The density and volume per atom shown here for 8 crystals of space group R3m come from PBEsol calculations run in the unnamed code. The mean atomic mass isn't a calculated result. It follows directly from the formula.

| crystal | density (g/cm³) | mean atomic mass (u) | volume per atom (Å³) |
|---|---|---|---|
| GeSn3 | 5.599 | 107 | 31.79 |
| In2SbAs | 5.644 | 107 | 31.36 |
| Ga4In4Bi4SbAs3 | 6.454 | 120 | 30.89 |
| In7As5P2 | 5.375 | 89 | 27.37 |
| AlInAsP | 4.273 | 62 | 24.06 |
| AlInAsN | 5.131 | 58 | 18.67 |
| CuScO2 | 4.739 | 35 | 12.31 |
| HfTaNbVC4 | 10.678 | 69 | 10.72 |

At 31.79 Å³, the volume per atom of GeSn3 is the largest volume per atom here. The smallest volume per atom is that of HfTaNbVC4, at 10.72 Å³. There is a general tendency here: the mean atomic mass is mostly higher where the volume per atom is larger. Compare AlInAsN with HfTaNbVC4. Although the volume per atom of AlInAsN is larger (18.67 Å³ against 10.72 Å³), its mean atomic mass is lower, at 58 u against 69 u. The mean volume per atom is 26.47 Å³ across the 5 crystals that contain indium, compared with 18.27 Å³ across the others.